# Calculated maximum instantaneous d-shell moment and maximum lasting d-shell moment for crystals that contain titanium

For this table I ran w2dynamics 1.1.5 on the bands of Quantum ESPRESSO 7.5 with PBEsol+DMFT on 17 crystals that contain titanium and took their maximum instantaneous d-shell moment and maximum lasting d-shell moment from the output. The atomic positions and cells were taken from a prior PBEsol relaxation. The DMFT results are for the paramagnetic state at 600 K. I added the mean atomic mass for comparison, but it comes straight from the formula rather than from the calculations.

| crystal | structure | mean atomic mass (u) | max. instantaneous moment of a d shell (μB) | max. lasting moment of a d shell (μB) |
|---|---|---|---|---|
| HfTiRu3 | P4mm | 105.9 | 1.6 | 0.18 |
| TiTa3N2 | P3m1 | 103.1 | 1.5 | 0.04 |
| TiMnCo4Pb2 | P4/nmm | 94.1 | 3.8 | 3.64 |
| TiPd | P2_1/m | 77.1 | 1.7 | 0.29 |
| ZrTi | WC type | 69.5 | 1.7 | 0.13 |
| Ti3Co4Ag | C2/m | 60.9 | 1.6 | 0.24 |
| TiGe | P2_13 | 60.2 | 1.6 | 0.20 |
| TiCo3 | Cu3Au type | 56.2 | 1.6 | 0.34 |
| TiCo | CsCl type | 53.4 | 1.6 | 0.43 |
| Ti4Al3CoCu8 | P4/mmm | 52.5 | 1.7 | 0.74 |
| HfTi3CN3 | Pm-3m | 47.0 | 1.5 | 0.08 |
| Ti2N | rutile | 36.6 | 1.6 | 0.09 |
| TiZnN2 | I-42d | 35.3 | 1.3 | 0.00 |
| TiSi2 | Fddd | 34.7 | 1.6 | 0.07 |
| Ti2AlN | R-3m | 34.2 | 1.6 | 0.10 |
| TiCrO3 | R3c | 29.6 | 2.5 | 2.21 |
| TiVO4 | P-42_1m | 27.1 | 1.6 | 0.83 |

Of all the crystals here, TiMnCo4Pb2 has the largest maximum lasting d-shell moment, 3.64 μB, and TiZnN2 the smallest maximum lasting d-shell moment, 0.00 μB. I see a general trend: a larger maximum instantaneous d-shell moment usually comes with a larger maximum lasting d-shell moment. Compare ZrTi with TiCo. The maximum instantaneous d-shell moment of ZrTi is 1.7 μB, that of TiCo 1.6 μB, but the maximum lasting d-shell moment of ZrTi, 0.13 μB, is smaller than that of TiCo, 0.43 μB.